Calculated band gap, mean nearest-neighbour distance and density of crystals that contain arsenic

The following table holds calculated values of the band gap, mean nearest-neighbour distance and density for 9 crystals that contain arsenic. The calculations were done with revPBE+D3(BJ) in GPAW. No calculation was needed for the mean atomic mass, since it follows from the formula.

| crystal | structure | mean atomic mass (u) | band gap (eV) | mean nearest-neighbour distance (Å) | density (g/cm³) |
|---|---|---|---|---|---|
| InAs | rock salt | 95 | 0.000 | 2.8131 | 7.1 |
| GaAs | rock salt | 72 | 0.000 | 2.6442 | 6.5 |
| In2AsP | P-4m2 | 84 | 0.288 | 2.5685 | 5.2 |
| AlInSbAs | Pmm2 | 85 | 0.369 | 2.5668 | 5.0 |
| Al2GaAs3 | P3m1 | 58 | 1.326 | 2.4450 | 4.3 |
| ZnSnAsP | Pmm2 | 72 | 0.198 | 2.4201 | 5.2 |
| Ga2AsP | Pmn2_1 | 61 | 1.010 | 2.3877 | 4.7 |
| GaIn3AsN3 | Amm2 | 66 | 0.000 | 2.1444 | 6.4 |
| Ga2AsN | P3m1 | 57 | 0.000 | 2.1155 | 5.6 |

A tendency can be seen for the mean nearest-neighbour distance to be larger where the mean atomic mass is higher. Against this tendency, AlInSbAs has a higher mean atomic mass than GaAs (85 u against 72 u) and still a smaller mean nearest-neighbour distance (2.5668 Å against 2.6442 Å). The tendency is also broken by GaIn3AsN3 and Al2GaAs3. Although a higher mean atomic mass is found for GaIn3AsN3 (66 u, compared with 58 u for Al2GaAs3), its mean nearest-neighbour distance, 2.1444 Å, is smaller than the 2.4450 Å of Al2GaAs3. Of all crystals listed, InAs has the largest mean nearest-neighbour distance, at 2.8131 Å, and Ga2AsN the smallest, at 2.1155 Å.